### Volume per atom, effective hole mass and effective electron mass for crystals of four elements

The volume per atom, effective hole mass and effective electron mass below were calculated for 10 crystals of four elements with r2SCAN+D4, using the unnamed code.

```
crystal,structure,volume per atom (Å³),hole mass (mₑ),electron mass (mₑ)
Ga2AgAsSe2,I-4m2,23.9,0.2,0.06
MgZnCd2Te4,Pm,32.7,0.3,0.13
Bi3SbTe3Se3,R3m,31.6,0.4,0.19
Al5Ga3Sb4As4,Cm,26.2,0.2,0.20
Zn2AlAgS4,I-42m,20.1,0.7,0.22
AlGa2InO6,Cm,10.9,2.8,0.29
MgGaInO4,Imma,11.5,1.4,0.29
AlAgSiS4,I-4,21.7,1.4,0.44
AlAgSiTe4,I-4,30.5,0.3,0.46
Rb2IBrO6,R3m,18.1,1.5,0.62
```

The largest volume per atom belongs to MgZnCd2Te4 (32.7 Å³), the smallest to AlGa2InO6 (10.9 Å³). As effective hole mass rises, volume per atom mostly falls. Against this tendency, the effective hole mass of Bi3SbTe3Se3 exceeds that of Ga2AgAsSe2 (0.4 mₑ against 0.2 mₑ), while its volume per atom is larger: 31.6 Å³ against 23.9 Å³.

Some of these crystals exist only on paper, and calculations like these do not show which can be made.